We calculate the formation energy and volume per atom of 10 crystals of space group P3m1 that contain germanium. We use SevenNet-l3i5 and run the calculations in SevenNet. The table below shows the results. We list the mean atomic mass for comparison. It comes from the formula, not from the calculations.

<table>
<tr><th>crystal</th><th>formation energy (eV/atom)</th><th>mean atomic mass (u)</th><th>volume per atom (Å³)</th></tr>
<tr><td>SiGe2Sn3</td><td>0.090</td><td>88</td><td>28.8</td></tr>
<tr><td>Ge3Sn</td><td>0.025</td><td>84</td><td>26.5</td></tr>
<tr><td>Si2Ge3Sn</td><td>0.050</td><td>65</td><td>24.2</td></tr>
<tr><td>Si3Ge5</td><td>0.021</td><td>56</td><td>22.5</td></tr>
<tr><td>Si2Ge</td><td>0.018</td><td>43</td><td>21.4</td></tr>
<tr><td>Si5Ge</td><td>0.011</td><td>36</td><td>20.9</td></tr>
<tr><td>Pt7Si2Ge2</td><td>-0.439</td><td>142</td><td>16.6</td></tr>
<tr><td>Pd7Si2Ge2</td><td>-0.450</td><td>86</td><td>16.0</td></tr>
<tr><td>Ni3PtSiGe</td><td>-0.418</td><td>79</td><td>13.1</td></tr>
<tr><td>Ni7Si2Ge2</td><td>-0.371</td><td>56</td><td>12.0</td></tr>
</table>

- Crystals with a higher formation energy mostly have a larger volume per atom as well.
- An exception is Ni7Si2Ge2 against Pt7Si2Ge2: Ni7Si2Ge2 has the higher formation energy of the two (-0.371 eV/atom against -0.439 eV/atom), yet its volume per atom of 12.0 Å³ is smaller than that of Pt7Si2Ge2 (16.6 Å³).
- The mean formation energy is 0.055 eV/atom for the 3 crystals that contain tin and -0.233 eV/atom for all others.
- At the top of the formation energy scale stands SiGe2Sn3, with 0.090 eV/atom. At the bottom stands Pd7Si2Ge2, with -0.450 eV/atom.
- Follow one element down its group: Ni7Si2Ge2 -0.371 eV/atom, Pd7Si2Ge2 -0.450 eV/atom, Pt7Si2Ge2 -0.439 eV/atom. The formation energy does not change in one direction.